**Crystals that contain caesium: computed minimum direct gap and formation energy**

Calculated values of the minimum direct gap and formation energy are reported for 14 crystals that contain caesium. All calculations were performed with the unnamed code at the PBEsol level.

| crystal | minimum direct gap (eV) | formation energy (eV/atom) |
|---|---|---|
| Cs2AlCuCl6 (Fm-3m) | 0.636 | -1.55 |
| Cs2GePbI6 (Fm-3m) | 0.747 | -1.10 |
| Cs4CdAsP (R3m) | 0.996 | -0.38 |
| CsLiMoSe4 (F-43m) | 1.285 | -0.56 |
| Cs2Pb2Br3Cl3 (P4mm) | 1.497 | -1.47 |
| Cs2Pb2IBr2Cl3 (Pmm2) | 1.524 | -1.43 |
| CsNaSe (P4/nmm) | 1.534 | -0.81 |
| Cs4TiGeCl12 (R-3m) | 2.269 | -1.72 |
| Cs2YCuCl6 (Fm-3m) | 2.681 | -1.88 |
| CsRbPb2Br6 (Pmn2_1) | 2.817 | -1.41 |
| Cs2LiLaBr6 (Fm-3m) | 3.952 | -1.99 |
| Cs3Rb3IBr2Cl3 (Cmm2) | 4.195 | -1.88 |
| CsCl (CsCl type) | 5.227 | -2.01 |
| CsSrF3 (cubic perovskite) | 6.301 | -3.42 |

As a general tendency, crystals whose formation energy is higher have a smaller minimum direct gap. An exception is provided by CsNaSe and Cs2AlCuCl6: CsNaSe has the higher formation energy (-0.81 eV/atom against -1.55 eV/atom), yet its minimum direct gap is larger (1.534 eV against 0.636 eV). Calculations of this kind do not indicate whether all of the listed crystals can be prepared, and some have been proposed only in theory.